Transverse speed of sound, density of states near the Fermi level and longitudinal speed of sound in crystals that contain nitrogen

Here are 13 crystals that contain nitrogen, each with its transverse speed of sound, density of states near the Fermi level and longitudinal speed of sound. None of these numbers is measured. They come from LDA calculations that I ran in SIESTA.

```
crystal   structure  transverse speed of sound (km/s)  DOS within 0.2 eV of the Fermi level (states/eV per atom)  longitudinal speed of sound (km/s)
V4CN3          Cmmm                             5.526                                                      0.716                                 9.8
NbN         WC type                             5.288                                                      0.123                                 8.9
Zr2CN        P4/mmm                             5.186                                                      0.246                                 8.6
ZrMoCN          R3m                             4.662                                                      0.356                                 8.2
MoN         WC type                             4.578                                                      0.525                                 8.4
Ta2VN3          R32                             4.504                                                      0.070                                 7.5
TaN         WC type                             4.166                                                      0.038                                 6.9
ZrHfN2       P4/mmm                             4.005                                                      0.287                                 7.0
Zr3CN           R3c                             3.845                                                      0.751                                 7.0
BaZrN2         R-3m                             3.806                                                      0.185                                 6.5
LiAgGeN2      P-4m2                             3.034                                                      0.152                                 5.7
In3AsN2       I-4m2                             2.113                                                      0.162                                 4.6
HfN        wurtzite                             1.827                                                      0.669                                 4.8
```

The longitudinal speeds of sound range from 4.6 km/s for In3AsN2 up to 9.8 km/s for V4CN3. The transverse speed of sound and the longitudinal speed of sound largely move in step: the higher the one, the higher the other, as a rule. The rule does not hold for TaN compared with Zr3CN. Its transverse speed of sound is higher (4.166 km/s versus 3.845 km/s), but its longitudinal speed of sound is lower (6.9 km/s versus 7.0 km/s).